The table below summarises the mean nearest-neighbour distance and Young's modulus of 9 crystals of four elements. All values were obtained from SevenNet-l3i5 calculations performed in SevenNet.

| crystal | structure | mean nearest-neighbour distance (Å) | Young's modulus (GPa) |
|---|---|---|---|
| Pt2Ru2SiGe | R3m | 2.461 | 140.97 |
| Sc2AlInN4 | Cm | 2.171 | 263.52 |
| CoPdPt2Si4 | Pm | 2.373 | 103.30 |
| La2AlRuO6 | R-3 | 2.038 | 120.37 |
| La2YScO6 | Pm | 2.158 | 59.59 |
| Sr2Ca2Al6O13 | Fmm2 | 1.893 | 84.91 |
| Mn2FeCoB4 | Pm | 1.964 | 252.94 |
| MgZn2SnO4 | C2/m | 2.137 | 79.59 |
| AlGaIn4As6 | Cm | 2.552 | 64.43 |

Values of the Young's modulus range from 59.59 GPa for La2YScO6 to 263.52 GPa for Sc2AlInN4. Within this set, the mean nearest-neighbour distance shows no evident dependence on the Young's modulus. The mean Young's modulus is 86.12 GPa for the 4 crystals that contain oxygen and 165.03 GPa for all others.